Crystals of space group I-4 and their transverse speed of sound, heat capacity at 300 K and shear modulus

Each row is one of 16 crystals of space group I-4. The columns give the transverse speed of sound, heat capacity at 300 K and shear modulus. These are calculated values (PBEsol, VASP 6.6.1).

```json
[
  {"crystal": "Ca2WMoO8", "transverse speed of sound (km/s)": 2.527, "isobaric heat capacity at 300 K (J/(K·mol of atoms))": 19.15, "shear modulus (GPa)": 34},
  {"crystal": "BaSrMo2O8", "transverse speed of sound (km/s)": 2.425, "isobaric heat capacity at 300 K (J/(K·mol of atoms))": 19.61, "shear modulus (GPa)": 29},
  {"crystal": "AlGaHgS4", "transverse speed of sound (km/s)": 2.245, "isobaric heat capacity at 300 K (J/(K·mol of atoms))": 22.21, "shear modulus (GPa)": 23},
  {"crystal": "Ba2WMoO8", "transverse speed of sound (km/s)": 2.089, "isobaric heat capacity at 300 K (J/(K·mol of atoms))": 19.70, "shear modulus (GPa)": 25},
  {"crystal": "SrW2PbO8", "transverse speed of sound (km/s)": 1.953, "isobaric heat capacity at 300 K (J/(K·mol of atoms))": 19.72, "shear modulus (GPa)": 28},
  {"crystal": "HgAl2Se4", "transverse speed of sound (km/s)": 1.945, "isobaric heat capacity at 300 K (J/(K·mol of atoms))": 23.12, "shear modulus (GPa)": 20},
  {"crystal": "Al2CdTe4", "transverse speed of sound (km/s)": 1.836, "isobaric heat capacity at 300 K (J/(K·mol of atoms))": 23.61, "shear modulus (GPa)": 17},
  {"crystal": "BaW2PbO8", "transverse speed of sound (km/s)": 1.784, "isobaric heat capacity at 300 K (J/(K·mol of atoms))": 19.93, "shear modulus (GPa)": 24},
  {"crystal": "AlGaAg2Te4", "transverse speed of sound (km/s)": 1.766, "isobaric heat capacity at 300 K (J/(K·mol of atoms))": 23.96, "shear modulus (GPa)": 18},
  {"crystal": "Al2HgTe4", "transverse speed of sound (km/s)": 1.742, "isobaric heat capacity at 300 K (J/(K·mol of atoms))": 23.70, "shear modulus (GPa)": 17},
  {"crystal": "AlInAg2Te4", "transverse speed of sound (km/s)": 1.663, "isobaric heat capacity at 300 K (J/(K·mol of atoms))": 24.05, "shear modulus (GPa)": 16},
  {"crystal": "Ga2HgTe4", "transverse speed of sound (km/s)": 1.657, "isobaric heat capacity at 300 K (J/(K·mol of atoms))": 24.30, "shear modulus (GPa)": 18},
  {"crystal": "In2HgSe4", "transverse speed of sound (km/s)": 1.557, "isobaric heat capacity at 300 K (J/(K·mol of atoms))": 24.16, "shear modulus (GPa)": 15},
  {"crystal": "Li2GaInTe4", "transverse speed of sound (km/s)": 1.539, "isobaric heat capacity at 300 K (J/(K·mol of atoms))": 23.46, "shear modulus (GPa)": 11},
  {"crystal": "LiIn2AgTe4", "transverse speed of sound (km/s)": 1.496, "isobaric heat capacity at 300 K (J/(K·mol of atoms))": 23.95, "shear modulus (GPa)": 12},
  {"crystal": "ZrSnSe4", "transverse speed of sound (km/s)": 1.151, "isobaric heat capacity at 300 K (J/(K·mol of atoms))": 23.98, "shear modulus (GPa)": 6}
]
```

Crystals with a higher transverse speed of sound tend to have a higher shear modulus as well. Compare AlGaHgS4 (transverse speed of sound 2.245 km/s, shear modulus 23 GPa) with SrW2PbO8 (transverse speed of sound 1.953 km/s, shear modulus 28 GPa). AlGaHgS4 has the higher transverse speed of sound, yet the lower shear modulus.

HgAl2Se4 and BaW2PbO8 are also an exception. HgAl2Se4 has the higher transverse speed of sound (1.945 km/s against 1.784 km/s). But its shear modulus is lower: 20 GPa against 24 GPa. Group the crystals by whether they contain oxygen. The 5 that do have a mean shear modulus of 28 GPa. Those that do not have a mean of 16 GPa.